The bulk modulus, minimum optical phonon frequency and effective electron mass shown for these 9 crystals of space group I-42d are calculated values, obtained with r2SCAN in VASP.

```
crystal	bulk modulus (GPa)	min. optical phonon at Γ (cm⁻¹)	electron mass (mₑ)
SiSe2	24.73	71.55	0.513
SiO2	23.32	140.06	0.549
TiCdN2	150.71	108.01	0.728
InAgS2	59.26	30.93	0.130
MgSiAs2	66.35	85.98	0.345
MgTiN2	152.89	274.28	0.839
GaAgSe2	58.24	24.86	0.095
CdSiAs2	68.56	51.13	0.077
InAgSe2	51.12	24.01	0.059
```

InAgSe2 has the lowest minimum optical phonon frequency in the set, 24.01 cm⁻¹, while that of MgTiN2 is the highest, at 274.28 cm⁻¹. Crystals with a larger effective electron mass tend to have a higher minimum optical phonon frequency as well.

The rule does not hold for every pair. SiSe2 has a larger effective electron mass than MgSiAs2 (0.513 mₑ against 0.345 mₑ), yet a lower minimum optical phonon frequency (71.55 cm⁻¹ against 85.98 cm⁻¹). The 3 crystals that contain silver have a mean minimum optical phonon frequency of 26.60 cm⁻¹, against 121.83 cm⁻¹ for the rest.